### Crystals of space group Pnma: formation energy and band gap

For 6 crystals of space group Pnma I calculated the formation energy and band gap with r2SCAN, using VASP, and collected the results in the table below.

| crystal | formation energy (eV/atom) | band gap (eV) |
|---|---|---|
| LaCu | -0.174 | 0.00 |
| WP | -0.381 | 0.00 |
| ZnAsS | -0.386 | 0.00 |
| ThNi | -0.404 | 0.00 |
| InCdBr3 | -1.050 | 2.47 |
| K2PO3F | -2.644 | 5.35 |

On the whole, formation energy and band gap move in opposite directions here. Where the formation energy is higher, the band gap is usually smaller. The highest formation energy in the table belongs to LaCu (-0.174 eV/atom). The lowest belongs to K2PO3F (-2.644 eV/atom).